**Survey of work function and mean nearest-neighbour distance in films that contain carbon**

Listed below are 8 films that contain carbon with their work function and mean nearest-neighbour distance. All values were computed with PBEsol using the unnamed plane-wave code.

```
crystal         crystal structure                    film  work function (eV)  mean nearest-neighbour distance (Å)
LuC2(100)                  I4/mmm                   7.0 Å                 3.6                               1.6638
Ti2BC(100)                 P2_1/m                   8.7 Å                 3.2                               2.0005
La2C3I(001)                     –  13 Å, I at the surface                 2.9                               2.0193
ScTaC2(11-20)                R-3m                   6.3 Å                 3.5                               2.0904
WMo4C5(010)                  Amm2                  14.5 Å                 4.3                               2.1410
HfTa2C3(001)               I4/mmm                  13.5 Å                 3.7                               2.1861
Pt4SiGe2C(001)                  –  11 Å, C at the surface                 4.6                               2.2009
Ti2GaC(10-10)            P6_3/mmc                   7.9 Å                 3.9                               2.2211
```

The work function and the mean nearest-neighbour distance broadly increase together across the table. LuC2(100) and La2C3I(001) depart from this. LuC2(100) has the larger work function (3.6 eV against 2.9 eV), yet its mean nearest-neighbour distance is smaller (1.6638 Å against 2.0193 Å). Of all entries, Pt4SiGe2C(001) has the largest work function, at 4.6 eV. La2C3I(001) has the smallest, at 2.9 eV.